Calculated change in volume per atom, density of states near the Fermi level and distance to the site's neighbours of silver-doped crystals

We calculated the change in volume per atom, density of states near the Fermi level and distance to the site's neighbours of 10 silver-doped crystals with r2SCAN, using the unnamed plane-wave code, and list them in the following table.

```
crystal   crystal structure                      defect  change in volume (%)  DOS within 0.4 eV of the Fermi level (states/eV per atom)  mean distance to neighbours (Å)
Y3Pt4                   R-3  Ag-doped, cell of 28 atoms                 0.499                                                      0.442                             2.93
In2CuAu3               P4mm  Ag-doped, cell of 24 atoms                 0.142                                                      0.293                             2.88
GaPt5P               P4/mmm  Ag-doped, cell of 28 atoms                 0.771                                                      0.321                             2.84
TaPd3                I4/mmm  Ag-doped, cell of 36 atoms                 0.377                                                      0.376                             2.80
CuAu                 P4/mmm  Ag-doped, cell of 32 atoms                -0.056                                                      0.262                             2.75
V                       bcc  Ag-doped, cell of 54 atoms                 0.628                                                      1.485                             2.72
Al3Ru4Mo             I4/mmm  Ag-doped, cell of 32 atoms                 0.955                                                      0.274                             2.70
Al2Ir                P4/mmm  Ag-doped, cell of 24 atoms                 1.595                                                      0.324                             2.66
Cu3AsSe4              I-42m  Ag-doped, cell of 32 atoms                 1.717                                                      0.349                             2.58
CoSi2              fluorite  Ag-doped, cell of 24 atoms                 3.853                                                      0.258                             2.51
```

Of all entries, Ag-doped CoSi2 has the largest change in volume per atom, at 3.853 %, and Ag-doped CuAu the smallest change in volume per atom, at -0.056 %. Across the table, a larger distance to the site's neighbours generally occurs with a smaller change in volume per atom. Exceptions exist. One is Ag-doped Y3Pt4, whose distance to the site's neighbours of 2.93 Å is larger than the 2.75 Å of Ag-doped CuAu, while its change in volume per atom of 0.499 % is larger than the -0.056 % of Ag-doped CuAu.